The table below lists the energy above the bulk and layer spacing of 14 sheets that contain bromine, all calculated with PET-OMat-S+D3(BJ) in UPET.

<table>
<tr><th>crystal</th><th>form</th><th>energy above the bulk (J/m²)</th><th>layer spacing (Å)</th></tr>
<tr><td>Mg2SnBr6</td><td>2 layers</td><td>0.20</td><td>6.313</td></tr>
<tr><td>NiBrCl</td><td>2 layers</td><td>0.29</td><td>5.833</td></tr>
<tr><td>InBrO</td><td>2 layers</td><td>0.21</td><td>8.684</td></tr>
<tr><td>AuBr</td><td>5 layers</td><td>0.32</td><td>6.200</td></tr>
<tr><td>In2PBr</td><td>2 layers</td><td>0.22</td><td>11.062</td></tr>
<tr><td>NbSeSBr2</td><td>2 layers</td><td>0.30</td><td>6.537</td></tr>
<tr><td>Re3Te2Se2Br</td><td>2 layers</td><td>0.38</td><td>8.802</td></tr>
<tr><td>CaCdBr4</td><td>2 layers</td><td>0.20</td><td>6.329</td></tr>
<tr><td>ZrBrN</td><td>2 layers</td><td>0.32</td><td>9.752</td></tr>
<tr><td>MgBr2</td><td>4 layers</td><td>0.22</td><td>6.253</td></tr>
<tr><td>Sb2IBrO2</td><td>2 layers</td><td>0.34</td><td>8.640</td></tr>
<tr><td>Zn2PBr</td><td>2 layers</td><td>0.31</td><td>6.803</td></tr>
<tr><td>Ti4BrN4Cl3</td><td>2 layers</td><td>0.28</td><td>7.898</td></tr>
<tr><td>MoTe4Br</td><td>2 layers</td><td>0.41</td><td>6.382</td></tr>
</table>

Within this table, knowing the layer spacing of a crystal gives little indication of its energy above the bulk. Although their layer spacings are almost equal, at 8.684 Å and 8.802 Å, InBrO and Re3Te2Se2Br differ markedly in energy above the bulk: 0.21 J/m² against 0.38 J/m².